### Table of minimum direct gap, density and lattice parameter a for crystals of space group I-4 that contain selenium

The following table gathers 8 crystals of space group I-4 that contain selenium, together with their minimum direct gap, density and lattice parameter a as calculated at the PBE+D3(BJ) level in CP2K 2026.2. The mean atomic mass is included for comparison. It follows from the formula rather than from any calculation.

| crystal | mean atomic mass (u) | minimum direct gap (eV) | density (g/cm³) | a (Å) |
|---|---|---|---|---|
| CdCu2SiSe4 | 72.9 | 0.38 | 5.4 | 5.6411 |
| InCuGeSe4 | 81.0 | 0.50 | 5.3 | 5.7159 |
| CdAg2SiSe4 | 84.0 | 0.74 | 5.5 | 6.0020 |
| GaCu2BSe4 | 65.4 | 0.86 | 5.6 | 5.4448 |
| In2CdSe4 | 94.0 | 0.88 | 5.5 | 5.8744 |
| Ag2SnPbSe4 | 107.2 | 1.04 | 5.8 | 6.1650 |
| Li2GePbSe4 | 76.2 | 1.06 | 4.6 | 6.0073 |
| Li2CdSiSe4 | 58.8 | 2.48 | 4.1 | 5.8450 |

Of all the crystals here, Ag2SnPbSe4 has the largest lattice parameter a (6.1650 Å), while GaCu2BSe4 has the smallest (5.4448 Å). There is a general tendency in the table for the mean atomic mass to increase as the lattice parameter a increases.

You can see an exception in Li2GePbSe4 and In2CdSe4: Li2GePbSe4 has the larger lattice parameter a of the two, 6.0073 Å compared with 5.8744 Å, and still its mean atomic mass (76.2 u) is lower than that of In2CdSe4 (94.0 u). A further exception is Li2CdSiSe4. Its lattice parameter a of 5.8450 Å is larger than that of CdCu2SiSe4, which has 5.6411 Å, but its mean atomic mass is lower, at 58.8 u compared with 72.9 u. A mean lattice parameter a of 5.6006 Å is found for the 3 crystals that contain copper, against 5.9787 Å for all the others.